Using r2SCAN in GPAW, we calculated the formation energy and effective electron mass of 8 crystals of space group P1, and the results are listed below.

| crystal | formation energy (eV/atom) | electron mass (mₑ) |
|---|---|---|
| Be2SiGeAs2P2 | −0.3341 | 0.3 |
| Zn4SiGeSn2N8 | −0.3546 | 0.2 |
| Zn12Te10SeS | −0.6161 | 0.1 |
| Cd4TeSeS2 | −0.7160 | 0.1 |
| Zn3CdHg2S6 | −0.7177 | 0.1 |
| In2CdSe3S | −0.7500 | 0.2 |
| AlGaIn2S6 | −0.8925 | 0.3 |
| MgZnCdO3 | −1.8517 | 0.2 |

The table spans formation energy values from −1.8517 eV/atom for MgZnCdO3 up to −0.3341 eV/atom for Be2SiGeAs2P2. In this table, formation energy and effective electron mass show no clear relation to each other. The 4 crystals that contain cadmium have a mean formation energy of −1.0089 eV/atom. The rest average −0.5493 eV/atom.